**Fermi velocity and density of states near the Fermi level of crystals of two elements**

The following table gives calculated Fermi velocity and density of states near the Fermi level for 12 crystals of two elements. The calculations used optB88-vdW and were carried out in VASP 6.6.1. The structures used here were first relaxed with r2SCAN. The tabulated values were then calculated on those fixed structures. Note for newcomers: the mean atomic mass column comes from the chemical formula, not from the calculations.

| crystal | structure | mean Fermi velocity (×10⁵ m/s) | mean atomic mass (u) | DOS within 0.2 eV of the Fermi level (states/eV per atom) |
|---|---|---|---|---|
| Hf2Mo | I4/mmm | 3.2 | 151 | 1.4 |
| LuSi | Cmcm | 5.0 | 102 | 0.5 |
| YbSi | Cmcm | 4.2 | 101 | 0.4 |
| Nb2Mo | I4/mmm | 5.4 | 94 | 0.9 |
| CrTe | NiAs type | 3.7 | 90 | 0.5 |
| InCu | CsCl type | 11.2 | 89 | 0.4 |
| InCu | R-3m | 12.1 | 89 | 0.4 |
| InCu | Imma | 10.5 | 89 | 0.3 |
| LaSi | Cmcm | 3.1 | 83 | 0.9 |
| V2Mo | I4/mmm | 4.0 | 66 | 1.2 |
| Ti2Mo | I4/mmm | 2.5 | 64 | 1.7 |
| SiGe | NiAs type | 11.2 | 50 | 0.4 |

Sorting by density of states near the Fermi level and by Fermi velocity gives broadly opposite orders, since crystals with a higher density of states near the Fermi level tend to have a lower Fermi velocity. When InCu (R-3m) and InCu (Imma) are compared, the tendency is reversed: InCu (R-3m) has the higher density of states near the Fermi level, 0.4 states/eV per atom against 0.3 states/eV per atom, yet its Fermi velocity is higher, 12.1 ×10⁵ m/s against 10.5 ×10⁵ m/s.

For the 3 crystals that contain indium, the mean Fermi velocity comes to 11.3 ×10⁵ m/s. For all others it comes to 4.7 ×10⁵ m/s. The Fermi velocity spans a range from 2.5 ×10⁵ m/s for Ti2Mo up to 12.1 ×10⁵ m/s for InCu (R-3m).